### Volume per atom, maximum zone-centre phonon frequency without LO shift and electronic permittivity of crystals that contain magnesium

We calculated the volume per atom, maximum zone-centre phonon frequency without LO shift and electronic permittivity of 6 crystals that contain magnesium with PBEsol, using VASP. The results are shown in the table below.

```
crystal    structure  volume per atom (Å³)  max. phonon at Γ, no LO shift (cm⁻¹)  electronic relative permittivity
Mg2GeO4       spinel                 10.07                                   744                             3.380
LaLuMgO4        I4mm                 12.29                                   813                             4.615
MgO        rock salt                  9.33                                   393                             3.164
LuMgScO4        I4mm                 11.00                                   901                             4.943
MgTiO3           R3c                 10.16                                   781                             5.157
Mg4ZnCdO6       P2/m                 10.06                                   608                             3.935
```

As a rule, crystals with a larger volume per atom also have a higher maximum zone-centre phonon frequency without LO shift, though the rule does not hold in every case. One exception is given by LaLuMgO4 and LuMgScO4, with values of volume per atom of 12.29 Å³ and 11.00 Å³ and values of maximum zone-centre phonon frequency without LO shift of 813 cm⁻¹ and 901 cm⁻¹. Here the crystal with the larger volume per atom, LaLuMgO4, has the lower maximum zone-centre phonon frequency without LO shift. The volume per atom spans a range from 9.33 Å³ for MgO up to 12.29 Å³ for LaLuMgO4. These are the smallest and largest values in the table.